Computed elastic constant C11 and volume per atom for crystals with the bcc structure

Here are the elastic constant C11 and volume per atom I calculated for 9 crystals with the bcc structure, using CHGNet 0.3.0 as implemented in the chgnet package.

```
crystal  C11 (GPa)  volume per atom (Å³)
W           321.52                 16.16
V           231.61                 13.45
Ta          225.42                 18.36
Nb          163.39                 18.47
Mn          140.96                 10.94
Ag           63.71                 18.01
As           49.02                 19.23
Bi           48.48                 32.25
Sb           25.38                 27.43
```

Of all the crystals in the table, W has the highest elastic constant C11, at 321.52 GPa, while Sb has the lowest, at 25.38 GPa. The elastic constant C11 tends to move opposite to the volume per atom, in the sense that crystals whose volume per atom is larger mostly have a lower elastic constant C11. W and Mn go against the trend. With a volume per atom of 16.16 Å³, W lies above Mn at 10.94 Å³, while its elastic constant C11 is higher, at 321.52 GPa against 140.96 GPa. I also found Nb and Ag running the other way. The volume per atom of Nb is larger than that of Ag, 18.47 Å³ versus 18.01 Å³, and yet the elastic constant C11 of Nb is higher, at 163.39 GPa versus 63.71 GPa. Although the volume per atom of Ta (18.36 Å³) is close to that of Ag (18.01 Å³), the two crystals are quite far apart in elastic constant C11, with 225.42 GPa against 63.71 GPa.